**Calculated minimum direct gap, electron affinity and ionisation energy for sheets that contain aluminium**

This entry records minimum direct gap, electron affinity and ionisation energy of 11 sheets that contain aluminium. The values were calculated with HSE06@PBE, using GPAW 26.7.0. The crystal structures had been relaxed with PBE+D3(BJ) beforehand.

| crystal | form | minimum direct gap (eV) | electron affinity (eV) | ionisation energy (eV) |
|---|---|---|---|---|
| AlB3P2N2 | single layer | 3.3 | 3.3 | 5.94 |
| AlAuSe2 | 4 layers | 1.1 | 4.1 | 5.15 |
| AlBr3 | 3 layers | 5.0 | 2.8 | 7.72 |
| NbAlBr2N2 | single layer | 3.4 | 3.8 | 6.18 |
| AlClO | 3 layers | 7.4 | 1.6 | 8.89 |
| AlAgCl4 | 4 layers | 4.7 | 3.2 | 7.67 |
| Li3AlGa2S6 | single layer | 3.8 | 3.9 | 7.70 |
| AlGaIn2Se6 | single layer | 1.9 | 3.9 | 5.87 |
| Al2PCl | single layer | 2.5 | 5.1 | 6.39 |
| AlHO2 | 3 layers | 6.1 | 1.0 | 7.05 |
| AlCl3 | 2 layers | 6.9 | 2.0 | 8.83 |

At the top of the range in minimum direct gap stood AlClO with 7.4 eV, and at the bottom AlAuSe2 with 1.1 eV. Where the ionisation energy was higher, the minimum direct gap was mostly larger too. Against this tendency, Li3AlGa2S6 had a higher ionisation energy than AlHO2 (7.70 eV and 7.05 eV) but a smaller minimum direct gap (3.8 eV and 6.1 eV). A mean minimum direct gap of 5.4 eV was found for the 4 crystals that contain chlorine, and of 3.5 eV for the others.